## On the densities of states near the Fermi level of crystals of space group C2

We consider here 9 crystals of space group C2, whose densities of states near the Fermi level were computed with PBE in CP2K and are listed in the table that follows. The mean atomic mass depends only on the formula and is therefore not a calculated quantity.

```
crystal      DOS within 0.2 eV of the Fermi level (states/eV per atom)  mean atomic mass (u)
In3Au7                                                            0.28                 172.3
In3Ag7                                                            0.26                 110.0
Ta3SiGe5                                                          0.38                 103.8
Ta2NbSi4Ge2                                                       0.36                  79.2
ZrTa2Si4Ge2                                                       0.23                  79.0
In3Cu7                                                            0.27                  78.9
TiTa2Si4Ge2                                                       0.26                  74.2
HfTiSi2Ge2                                                        0.35                  71.3
ZrTiSi3Ge                                                         0.36                  49.3
```

The density of states near the Fermi level is highest for Ta3SiGe5, with 0.38 states/eV per atom, and lowest for ZrTa2Si4Ge2, with 0.23 states/eV per atom. Within this table, the density of states near the Fermi level and the mean atomic mass show no clear relation to one another.